### Formation energy, maximum atomic spin moment and volume per atom in crystals of space group Cmmm that contain oxygen

Here we compare formation energy, maximum atomic spin moment and volume per atom for 11 crystals of space group Cmmm that contain oxygen. The values come from calculations with PBE+U, run in VASP. The formula fixes the mean atomic mass. It is not an output of the calculations.

| crystal | formation energy (eV/atom) | mean atomic mass (u) | max. spin moment of an atom (μB) | volume per atom (Å³) |
|---|---|---|---|---|
| Ba4HfCr3O12 | -2.837 | 53.8 | 2.2 | 13.1 |
| Ba2YV3O8 | -2.945 | 46.0 | 1.9 | 13.6 |
| V3O7F | -2.194 | 25.8 | 0.0 | 10.6 |
| NiIr3O6 | -1.045 | 73.1 | 1.8 | 11.5 |
| La4TlCoO8 | -2.755 | 67.6 | 2.5 | 15.8 |
| NaLa4FeO8 | -3.136 | 54.5 | 4.2 | 14.4 |
| Sr4FeWO8 | -2.773 | 51.3 | 3.7 | 14.8 |
| Sr4MnOsO8 | -2.628 | 51.7 | 3.8 | 14.3 |
| SrV2AgO6 | -2.249 | 39.3 | 0.7 | 11.4 |
| Ba4TiMn3O12 | -2.677 | 47.7 | 3.5 | 12.8 |
| Ba4TiCr3O12 | -2.770 | 47.3 | 2.4 | 12.7 |

Look at maximum atomic spin moment and volume per atom side by side. A larger maximum atomic spin moment usually comes with a larger volume per atom. Not every crystal fits. Sr4MnOsO8 has a larger maximum atomic spin moment than La4TlCoO8 (3.8 μB against 2.5 μB), but a smaller volume per atom (14.3 Å³ against 15.8 Å³). NaLa4FeO8 has the largest maximum atomic spin moment in the table, at 4.2 μB. V3O7F has the smallest maximum atomic spin moment, at 0.0 μB. Split the table in two. The 3 crystals that contain vanadium average 0.9 μB in maximum atomic spin moment, the others 3.0 μB.